### Outward shift of the neighbours and maximum shift of a host atom in mercury vacancies in crystals that contain selenium, calculated values

The table holds 7 mercury vacancies in crystals that contain selenium. It lists their outward shift of the neighbours and maximum shift of a host atom. LAMMPS 22 Jul 2025 was used to compute these with Stillinger-Weber.

```
crystal,crystal structure,defect,mean outward shift of neighbours (Å),max. shift of a host atom (Å)
CdHg2Se3,P3m1,"Hg vacancy (site 1 of 2), cell of 23 atoms",-0.004,0.0
Hg6TeSe5,P3m1,"Hg vacancy (site 3 of 6), cell of 35 atoms",0.028,0.0
Zn3Hg3TeSe5,P3m1,"Hg vacancy (next to 1 Se and 3 Te), cell of 35 atoms",-0.304,0.4
Zn2Hg2SeS3,P3m1,"Hg vacancy (next to 1 S and 3 Se), cell of 31 atoms",-0.258,0.4
CdHgSeS,P3m1,"Hg vacancy, cell of 35 atoms",-0.335,0.5
CdHg2Te2Se,P3m1,"Hg vacancy (next to 1 Se and 3 Te), cell of 23 atoms",-0.382,0.5
CdHg3Se4,P-42m,"Hg vacancy (site 2 of 2), −0.5% biaxial strain in the (001) plane, cell of 31 atoms",-0.565,0.6
```

The outward shift of the neighbours ranges from -0.565 Å to 0.028 Å. The low end is the Hg vacancy in CdHg3Se4. The high end is the Hg vacancy in Hg6TeSe5. The outward shift of the neighbours mostly falls as the maximum shift of a host atom grows. A few crystals may break this pattern.